For 11 films with (001) faces, the table gives the surface energy and mean nearest-neighbour distance as calculated in SevenNet 0.13.0 at the SevenNet-0 level.

| crystal | crystal structure | film | surface energy (J/m²) | mean nearest-neighbour distance (Å) |
|---|---|---|---|---|
| Mg2CuAgAs2(001) | P-4m2 | 19.9 Å | 0.3 | 2.727 |
| CdO(001) | rock salt | 14.1 Å | 0.5 | 2.380 |
| LaC2(001) | I4/mmm | 6.6 Å | 0.7 | 1.679 |
| Al(001) | fcc | 10.1 Å | 0.7 | 2.849 |
| CrGe(001) | P2_13 | 4.7 Å | 1.0 | 2.336 |
| NiCu5(001) | P2/m | 6.2 Å | 1.2 | 2.526 |
| Ti6CN5(001) | Cmmm | 6.4 Å | 1.4 | 2.092 |
| TiAl2(001) | Cmcm | 7.5 Å | 1.4 | 2.706 |
| VC(001) | rock salt | 12.3 Å | 1.5 | 2.036 |
| Pt4Ir(001) | I4/m | 7.9 Å | 2.0 | 2.679 |
| TaW6(001) | C2/m | 7.0 Å | 4.2 | 2.607 |

TaW6(001) has the highest surface energy in the table, 4.2 J/m², and Mg2CuAgAs2(001) has the lowest surface energy, 0.3 J/m². Sorting the rows by mean nearest-neighbour distance leaves the surface energy without any recognisable pattern.